### Computed maximum shift of a host atom, outward shift of the neighbours and defect formation energy for a set of point defects in crystals that contain selenium

Listed below are 7 point defects in crystals that contain selenium with their maximum shift of a host atom, outward shift of the neighbours and defect formation energy. All values were computed with PBE+D3(BJ) using VASP.

| crystal | crystal structure | defect | max. shift of a host atom (Å) | mean outward shift of neighbours (Å) | defect formation energy (eV) |
|---|---|---|---|---|---|
| ZrHf2Se6 | P-3m1 | Hf-on-Zr antisite, cell of 36 atoms | 0.02 | -0.02 | 0.016 |
| GaInSe2 | P-6m2 | In-on-Ga antisite, cell of 32 atoms | 0.15 | 0.13 | 0.172 |
| NbMoSe2S2 | P-6m2 | S vacancy, cell of 23 atoms | 0.34 | 0.14 | 2.900 |
| Nb2W2Se3S5 | P3m1 | S vacancy (site 5 of 5), cell of 35 atoms | 0.05 | -0.03 | 3.835 |
| NbW3Se8 | Pmm2 | Se-on-W antisite (site 1 of 3), cell of 24 atoms | 0.17 | 0.10 | 4.425 |
| WMo3Se8 | Pmm2 | Se-on-Mo antisite (site 2 of 3), cell of 24 atoms | 0.16 | 0.09 | 5.146 |
| WMoSeS3 | P3m1 | W vacancy, cell of 23 atoms | 0.08 | 0.01 | 6.374 |

No crystal in the table exceeds the maximum shift of a host atom of the S vacancy in NbMoSe2S2, which is 0.34 Å. None falls below that of the Hf-on-Zr antisite in ZrHf2Se6, which is 0.02 Å. A larger maximum shift of a host atom generally goes with a larger outward shift of the neighbours.

An exception is the S vacancy in Nb2W2Se3S5. With a larger maximum shift of a host atom than the Hf-on-Zr antisite in ZrHf2Se6 (0.05 Å and 0.02 Å), it has the smaller outward shift of the neighbours (-0.03 Å and -0.02 Å). Averaged over the 3 crystals that contain molybdenum, the maximum shift of a host atom is 0.19 Å. The remaining crystals average 0.10 Å. Only neutral defects are considered. The pure elements serve as the reservoir for exchanged atoms.